**Calculated Young's modulus, Poisson's ratio, longitudinal speed of sound and formation energy for crystals that contain phosphorus**

UPET calculations at the PET-MAD-S 1.6 level gave the Young's modulus, Poisson's ratio, longitudinal speed of sound and formation energy of the 8 crystals that contain phosphorus listed here.

```json
[
  {"crystal": "Ga2In2SbAsP2 (P1)", "Young's modulus (GPa)": 82, "Poisson's ratio": 0.2711, "longitudinal speed of sound (km/s)": 4.5, "formation energy (eV/atom)": -0.3323},
  {"crystal": "Ga6Sb3AsP2 (P3m1)", "Young's modulus (GPa)": 91, "Poisson's ratio": 0.2440, "longitudinal speed of sound (km/s)": 4.6, "formation energy (eV/atom)": -0.3035},
  {"crystal": "Ga4SbAsP2 (Pmm2)", "Young's modulus (GPa)": 102, "Poisson's ratio": 0.2397, "longitudinal speed of sound (km/s)": 5.0, "formation energy (eV/atom)": -0.3831},
  {"crystal": "AlGaPN (Pm)", "Young's modulus (GPa)": 164, "Poisson's ratio": 0.2632, "longitudinal speed of sound (km/s)": 7.2, "formation energy (eV/atom)": -0.5622},
  {"crystal": "Al6SbAs3P2 (P31m)", "Young's modulus (GPa)": 100, "Poisson's ratio": 0.2558, "longitudinal speed of sound (km/s)": 6.0, "formation energy (eV/atom)": -0.5669},
  {"crystal": "Ag10P2S8ICl3 (Cm)", "Young's modulus (GPa)": 28, "Poisson's ratio": 0.4022, "longitudinal speed of sound (km/s)": 3.4, "formation energy (eV/atom)": -0.3920},
  {"crystal": "CdPbAsP (I2_12_12_1)", "Young's modulus (GPa)": 56, "Poisson's ratio": 0.3234, "longitudinal speed of sound (km/s)": 3.6, "formation energy (eV/atom)": -0.0195},
  {"crystal": "AlInB2P4 (Amm2)", "Young's modulus (GPa)": 166, "Poisson's ratio": 0.2329, "longitudinal speed of sound (km/s)": 7.4, "formation energy (eV/atom)": -0.1742}
]
```

There is no evident relation between formation energy and longitudinal speed of sound in these data. The highest formation energy belongs to CdPbAsP, the lowest to Al6SbAs3P2.